### Density of states near the Fermi level, change in volume per atom and distance to the site's neighbours of point defects in crystals that contain molybdenum

For 12 point defects in crystals that contain molybdenum I computed the density of states near the Fermi level, change in volume per atom and distance to the site's neighbours with HSE06. The calculations were carried out in the unnamed code, and the table summarizes the results.

```
crystal     crystal structure                      defect  DOS within 0.4 eV of the Fermi level (states/eV per atom)  change in volume (%)  mean distance to neighbours (Å)
HfNb3Mo2N6               P3m1                     4.17% O                                                       0.30                  0.48                            2.292
Ti2MoSi2               P4/mbm  Cr-doped, cell of 30 atoms                                                       0.32                 -0.74                            2.505
Mo5Si3                 I4/mcm                        5% V                                                       0.46                 -0.66                            2.481
Al5Mo                  P6_322                      25% Mn                                                       0.17                 -1.66                            2.726
Nb2AlMo2C3           P6_3/mmc                     6.25% W                                                       0.35                  0.00                            2.069
MoN                    P6_3mc  As-doped, cell of 48 atoms                                                       0.29                  0.82                            2.222
Mo                        bcc                    1.85% Sr                                                       0.47                  0.98                            2.822
MoP                   WC type  Zr-doped, cell of 36 atoms                                                       0.33                  1.46                            2.520
Mo2C                    P-31m   N-doped, cell of 27 atoms                                                       0.52                 -0.32                            2.079
TaMoN                  P4/nmm                    6.25% As                                                       0.23                  2.68                            2.414
GaMo2C               P6_3/mmc  Sn-doped, cell of 32 atoms                                                       0.46                  1.50                            2.942
Ga2Mo2C              P6_3/mmc  Si-doped, cell of 40 atoms                                                       0.28                 -0.58                            2.847
```

I see no systematic connection between the density of states near the Fermi level and the distance to the site's neighbours in these data. Of the crystals in the table, Sn-doped GaMo2C has the largest distance to the site's neighbours, 2.942 Å, and Nb2AlMo2C3 with 6.25% W has the smallest, 2.069 Å.